The band gaps below are computed values. We got them with PBE0@PBE in GPAW 26.7.0, for 13 crystals of three elements. One thing to know: the crystal structures came from an earlier relaxation with PBEsol. One column doesn't come from the calculations: the mean atomic mass. You get that from the formula.

| crystal | structure | band gap (eV) | mean atomic mass (u) |
|---|---|---|---|
| BaPb2S3 | P-3m1 | 2.34 | 108 |
| Cs2SnBr6 | Fm-3m | 3.13 | 96 |
| Ba2CdO3 | C2/c | 4.32 | 73 |
| NaTlF2 | R-3m | 3.99 | 66 |
| Zr3HfS8 | Amm2 | 2.38 | 59 |
| SnTeO4 | Cmmm | 2.12 | 52 |
| Sn2CN4 | Aea2 | 3.59 | 44 |
| BaLiF3 | cubic perovskite | 9.68 | 40 |
| LaAs3O9 | C222_1 | 5.72 | 39 |
| HfSi3C4 | P3m1 | 2.25 | 39 |
| MgZn2O3 | Imm2 | 3.98 | 34 |
| SrCaO4 | I422 | 5.67 | 32 |
| NaLiS2 | P6_3/mmc | 2.71 | 24 |

Sort by the band gap and look at the mean atomic mass. It jumps around. No clear relation. The band gap runs from 2.12 eV for SnTeO4 up to 9.68 eV for BaLiF3.